**Densities of states near the Fermi level in crystals that contain silicon**

The table holds calculated densities of states near the Fermi level. It covers 8 crystals that contain silicon. The calculations used PBEsol in Elk. Unlike the other columns, the mean atomic mass follows from the formula.

| crystal | structure | DOS within 0.2 eV of the Fermi level (states/eV per atom) | mean atomic mass (u) |
|---|---|---|---|
| NiRuSi4 | R-3m | 0.345 | 45.35 |
| NiPdSi4 | R-3m | 0.339 | 46.24 |
| TiSi2 | Fddd | 0.363 | 34.68 |
| NbSi2 | P6_422 | 0.392 | 49.69 |
| TiNbSi2 | Cmmm | 0.550 | 49.24 |
| RuSiGe | P4/nmm | 0.282 | 67.26 |
| NiPtSiGe | Pmn2_1 | 0.287 | 88.62 |
| Pt2Si3 | P-3m1 | 0.433 | 94.88 |

Sorting by mean atomic mass gives no clear order in the density of states near the Fermi level. Split the table. The 3 crystals that contain nickel average 0.324 states/eV per atom in density of states near the Fermi level. The others average 0.404 states/eV per atom.